Crystals of space group P2_1/c: Poisson's ratio, Young's modulus, lattice parameter b and density

Below are the Poisson's ratio, Young's modulus, lattice parameter b and density of 9 crystals of space group P2_1/c. The calculations used PET-OMAD-S as implemented in UPET 0.3.1.

| crystal | Poisson's ratio | Young's modulus (GPa) | b (Å) | density (g/cm³) |
|---|---|---|---|---|
| Ca2ZrSnS6 | 0.301 | 78.90 | 7.00 | 3.7 |
| RuP4 | 0.233 | 238.61 | 4.65 | 4.9 |
| LiScTe4 | 0.283 | 42.77 | 6.99 | 5.6 |
| ZrSnO4 | 0.317 | 241.69 | 5.13 | 6.7 |
| WSe3 | 0.309 | 65.59 | 6.18 | 7.9 |
| Pd2SiGe | 0.344 | 136.76 | 6.22 | 8.6 |
| Ag2Te | 0.387 | 44.79 | 4.40 | 8.7 |
| Pt5Te4 | 0.374 | 95.80 | 4.98 | 12.8 |
| Pt2SiGe | 0.348 | 157.46 | 6.00 | 13.1 |

The Poisson's ratio ranges from 0.233 for RuP4 to 0.387 for Ag2Te. There is a tendency for the Poisson's ratio to be higher when the density is higher. Pt2SiGe and Ag2Te go against this tendency. Pt2SiGe has the higher density (13.1 g/cm³ against 8.7 g/cm³), yet its Poisson's ratio is lower: 0.348 against 0.387.